## Computed minimum direct gap, effective hole mass and effective electron mass of crystals that contain magnesium

Calculations with PBE in Quantum ESPRESSO gave the minimum direct gap, effective hole mass and effective electron mass shown here. The table contains 8 crystals that contain magnesium. A prior relaxation with PBEsol provided the structures for these calculations.

```
crystal     structure  minimum direct gap (eV)  hole mass (mₑ)  electron mass (mₑ)
Mg3Al2O6          R3m                     3.77            2.81                0.35
MgRh2O4        spinel                     1.16            2.80                0.60
MgSiN2          I-42d                     3.72            1.46                0.43
Mg6AsP3          R-3m                     0.71            0.52                0.30
Mg4TeSe3         P3m1                     1.72            0.51                0.20
MgZnCd2S4        P3m1                     1.58            0.50                0.17
Mg2Cd4SeS5       P3m1                     1.04            0.40                0.16
Li2Mg2PN          R3m                     0.68            0.38                0.19
```

The largest value of the minimum direct gap is 3.77 eV, for Mg3Al2O6. The smallest is 0.68 eV, for Li2Mg2PN. As a rule, a larger minimum direct gap comes with a larger effective hole mass. The trend is clear but not strict. Mg4TeSe3 and MgRh2O4 go against this tendency. Mg4TeSe3 has the larger minimum direct gap of the two (1.72 eV against 1.16 eV). Yet its effective hole mass is smaller (0.51 mₑ against 2.80 mₑ). The minimum direct gap is almost equal for Mg3Al2O6 (3.77 eV) and MgSiN2 (3.72 eV). The effective hole mass is 2.81 mₑ for Mg3Al2O6 and 1.46 mₑ for MgSiN2.